Crystals of three elements: Poisson's ratio, bulk modulus and volume per atom

The table lists Poisson's ratio, bulk modulus and volume per atom for 10 crystals of three elements, calculated with PET-OMat-S in UPET 0.3.1.

```
crystal	structure	Poisson's ratio	bulk modulus (GPa)	volume per atom (Å³)
ZnNi2Ge	Heusler	0.39	146.12	12.26
Fe2CoPt2	I4mm	0.35	190.55	13.26
ZnCuS4	P2_1/c	0.34	70.26	17.17
ZnNiPt2	C2/m	0.34	189.50	14.07
ZrNiSi2	P4/mmm	0.31	129.63	14.56
Na2NiCl4	Pbam	0.29	28.31	21.65
Co7W3Mo3	R3m	0.28	235.85	12.74
AlBAs2	P-4m2	0.23	90.47	18.58
Fe4Te3S5	R3	0.22	127.69	15.83
Al2MoO6	P-31m	0.22	227.02	9.55
```

Across these crystals, the Poisson's ratio gives no clear indication of the volume per atom. The 3 crystals that contain zinc have a mean Poisson's ratio of 0.36, the others one of 0.27.